# Computed effective hole mass and ionisation energy of sheets that contain bismuth

Each row of the table is one of 10 sheets that contain bismuth, and the columns give the effective hole mass and ionisation energy. All values come from calculations with PBE, run in GPAW 26.7.0.

```
crystal	hole mass (mₑ)	ionisation energy (eV)
Bi3Sb3Se5S4	1.387	5.696
Bi2TeSe2	0.795	5.938
Bi2Sb2Te4SeS	0.468	5.193
Bi3Sb3Se8S	1.001	5.628
BiPTe2Se	0.316	5.052
LuBiI6	1.814	6.562
LiBiBr4	1.200	7.049
MnBi2Te2Se2	0.245	5.078
BiSbI6	2.716	6.346
Bi5SbS9	2.556	6.188
```

The effective hole mass ranges from 0.245 mₑ for MnBi2Te2Se2 to 2.716 mₑ for BiSbI6. There is a tendency, with some exceptions, for the ionisation energy to be higher in crystals where the effective hole mass is larger.

Compare Bi5SbS9 with LiBiBr4. Although Bi5SbS9 has the larger effective hole mass (2.556 mₑ, against 1.200 mₑ for LiBiBr4), its ionisation energy of 6.188 eV is lower than the 7.049 eV of LiBiBr4. If the table is split into the 6 crystals that contain selenium and the rest, the mean effective hole mass is 0.702 mₑ for the first group and 2.071 mₑ for the second.